The Fermi velocity and density of crystals of space group P4/mmm

For 8 crystals of space group P4/mmm we compute the Fermi velocity and density with r2SCAN, using the unnamed plane-wave code, and collect the results in the table below.

```
crystal,mean Fermi velocity (×10⁵ m/s),density (g/cm³)
RhMo,7.61,11.40
LaZn2Re,3.29,10.11
VCu2Ge,3.39,8.20
LiNiCu2,5.04,7.20
Al2CoAg,8.63,6.64
MgZnTe2,3.77,5.73
ZrAlSiC,5.75,4.15
SnSF2,1.60,3.80
```

The Fermi velocity spans a range from 1.60 ×10⁵ m/s for SnSF2 to 8.63 ×10⁵ m/s for Al2CoAg. Knowing the Fermi velocity of a crystal in this table tells little about its density.